VASP calculations with revTPSS gave the net spin moment per atom, degree of spin polarisation near the Fermi level and density of states near the Fermi level of the 13 crystals that contain nickel set out in the table. These runs used structures relaxed previously with PBEsol. Mean atomic masses are worked out from the formulae alone and are not part of the computed results.

| crystal | structure | net moment per atom (μB) | degree of spin polarisation (%) | DOS within 0.2 eV of the Fermi level (states/eV per atom) | mean atomic mass (u) |
|---|---|---|---|---|---|
| CoNiPd2 | P3m1 | 0.810 | 68.0 | 1.178 | 83 |
| Ni3Pd | Cmmm | 0.589 | 77.7 | 1.437 | 71 |
| La2NiSnO6 | P4/mmm | 0.179 | 49.8 | 0.097 | 55 |
| Ni3Au | Pmmm | 0.448 | 73.4 | 1.264 | 93 |
| MnFeNi6 | P4/mmm | 1.274 | 40.2 | 0.629 | 58 |
| CoNi | P4/nmm | 1.151 | 75.3 | 1.177 | 59 |
| LaScNiO4 | I4mm | 0.085 | 55.7 | 0.287 | 44 |
| Co2NiPd2 | R3m | 0.931 | 61.8 | 1.109 | 78 |
| Fe2NiPd | P4/mmm | 1.647 | 49.4 | 0.596 | 69 |
| Fe3Ni3Sn2 | P-6m2 | 0.934 | 39.4 | 0.829 | 73 |
| FeNi2Pd | P4/mmm | 1.178 | 58.3 | 0.718 | 70 |
| Hf2CoNiSi2 | R3m | 0.147 | 34.3 | 1.052 | 88 |
| MnInNiPt | F-43m | 1.078 | 30.0 | 0.580 | 106 |

Sorting by degree of spin polarisation near the Fermi level does not bring the net spin moment per atom into any recognisable order here. With a degree of spin polarisation near the Fermi level of 49.8 %, La2NiSnO6 is very near Fe2NiPd at 49.4 %. The net spin moment per atom is another matter: 0.179 μB against 1.647 μB.